Take 9 crystals of space group Cmmm. Their net spin moment per atom, formation energy and volume per atom were worked out with PBE in VASP 6.6.1, and that is what the table shows. We didn't calculate the mean atomic mass. You can read it off the chemical formula.

```
crystal     net moment per atom (μB)  formation energy (eV/atom)  mean atomic mass (u)  volume per atom (Å³)
LiFeH4                          0.28                        0.07                 11.14                  7.66
NbV3O8                          0.33                       -2.46                 31.14                 10.53
MnFe4Co3                        2.19                       -0.01                 56.89                 11.49
Ta3VO8                          0.27                       -2.64                 60.15                 11.75
Nb3V2Ni13                       0.00                       -0.22                 63.53                 12.15
TiNiGe3                         0.00                       -0.16                 64.89                 16.50
Li7VSn                          0.00                       -0.02                 24.25                 17.78
VWSe4                           0.12                       -0.31                 91.78                 21.33
La5Mg11Co6                      0.06                       -0.07                 59.80                 22.08
```

Of all the crystals here, the volume per atom is largest for La5Mg11Co6 (22.08 Å³) and smallest for LiFeH4 (7.66 Å³). Looking across the table, a larger net spin moment per atom tends to come with a smaller volume per atom.

An exception is VWSe4: its net spin moment per atom is larger than that of Nb3V2Ni13 (0.12 μB against 0.00 μB), yet its volume per atom is larger (21.33 Å³ against 12.15 Å³). We see the same kind of exception again with MnFe4Co3 and LiFeH4. Here MnFe4Co3 has the larger net spin moment per atom, 2.19 μB against 0.28 μB for LiFeH4, so you might expect its volume per atom to follow, but the volume per atom of MnFe4Co3 is larger, at 11.49 Å³ compared with 7.66 Å³. With PBE, volumes usually come out slightly larger than measured, which makes the densities slightly too low.